Using r2SCAN as implemented in GPAW 26.7.0, we computed the lattice parameter c and formation energy of 8 crystals of space group R-3m that contain carbon, and the table shows them side by side. One column stands apart: the mean atomic mass follows from the composition, not from the calculations.

```
crystal    c (Å)  mean atomic mass (u)  formation energy (eV/atom)
ZrHfC2   16.2021                 73.43                      -1.104
SrAs2C   18.4805                 62.37                       0.056
Ga4C     17.1979                 58.18                       0.258
Nb2SiC   19.1959                 56.48                      -0.466
TiNbC2   15.2485                 41.20                      -0.899
SrCN2    15.1043                 31.91                      -1.000
TiCrC2   14.5532                 30.97                      -0.401
CaCN2    14.8065                 20.03                      -1.040
```

TiCrC2 has the smallest lattice parameter c in the set, 14.5532 Å, while that of Nb2SiC is the largest, at 19.1959 Å. In most rows, mean atomic mass and lattice parameter c move together: a higher mean atomic mass usually comes with a larger lattice parameter c. One pair that goes against it is ZrHfC2 and Nb2SiC. Although ZrHfC2 has the higher mean atomic mass, 73.43 u compared with 56.48 u, its lattice parameter c of 16.2021 Å is smaller than the 19.1959 Å of Nb2SiC.